# Films with (100) faces that contain oxygen: ionisation energy, electron affinity and mean nearest-neighbour distance

The table lists the ionisation energy, electron affinity and mean nearest-neighbour distance of 11 films with (100) faces that contain oxygen. All values were calculated with r2SCAN+rVV10 in the unnamed plane-wave code.

```
crystal,crystal structure,film,ionisation energy (eV),electron affinity (eV),mean nearest-neighbour distance (Å)
KLaTiO4(100),P4/nmm,9.5 Å,4.7,1.7,2.10
KLaTi2O6(100),I-42m,5.5 Å,5.3,1.8,1.97
Sr3SiO(100),Pnma,7.1 Å,2.1,1.8,2.59
LaZnPO(100),P4/nmm,8.0 Å,4.0,2.5,2.32
Sr2Ca2BiSbO(100),I4mm,9.5 Å,2.7,2.6,2.72
Ca4As2O(100),I4/mmm,11.2 Å,3.0,2.8,2.55
ThHfSi2O8(100),I-4m2,3.4 Å,7.3,3.1,1.71
Bi2SO2(100),Pnnm,7.6 Å,5.1,3.1,2.27
ZrO2(100),Pca2_1,13.3 Å,7.6,3.6,2.02
ZrTiO4(100),Pmma,5.8 Å,6.7,4.1,1.92
WO3(100),P4/ncc,10.5 Å,9.0,7.1,1.78
```

Where the ionisation energy is higher, the mean nearest-neighbour distance is usually smaller. ZrO2(100) and ZrTiO4(100) form an exception. ZrO2(100) has the higher ionisation energy of the two, with 7.6 eV against 6.7 eV. Its mean nearest-neighbour distance, however, is larger, with 2.02 Å against 1.92 Å. Among these crystals, the mean nearest-neighbour distance is largest for Sr2Ca2BiSbO(100) (2.72 Å). It is smallest for ThHfSi2O8(100) (1.71 Å).